### Calculated work function, surface energy and mean nearest-neighbour distance of films with (001) faces that contain bismuth

For 7 films with (001) faces that contain bismuth, the table gives the work function, surface energy and mean nearest-neighbour distance as calculated with PBEsol in VASP.

| crystal | crystal structure | film | work function (eV) | surface energy (J/m²) | mean nearest-neighbour distance (Å) |
|---|---|---|---|---|---|
| Ni3Sn2Bi2(001) | C2/m | 15.7 Å | 4.180 | 0.786 | 2.598 |
| Ni3Bi4(001) | C2/m | 10.9 Å | 4.137 | 0.452 | 2.600 |
| BiSb(001) | P2/m | 19.2 Å | 4.222 | 0.307 | 2.949 |
| ScBi(001) | rock salt | 5.9 Å | 4.208 | 0.556 | 2.964 |
| GaIn3Bi4(001) | I-42m | 4.9 Å | 4.625 | 0.306 | 2.976 |
| GaInBi2(001) | P-4m2 | 14.4 Å | 4.337 | 0.302 | 2.999 |
| YBi(001) | rock salt | 12.5 Å | 4.092 | 0.574 | 3.078 |

In most cases, a higher surface energy goes together with a smaller work function. One departure is seen for Ni3Sn2Bi2(001), whose surface energy of 0.786 J/m² is higher than the 0.452 J/m² of Ni3Bi4(001), while its work function of 4.180 eV is larger than the 4.137 eV of Ni3Bi4(001). For surface energy, the values run between 0.302 J/m² for GaInBi2(001) and 0.786 J/m² for Ni3Sn2Bi2(001).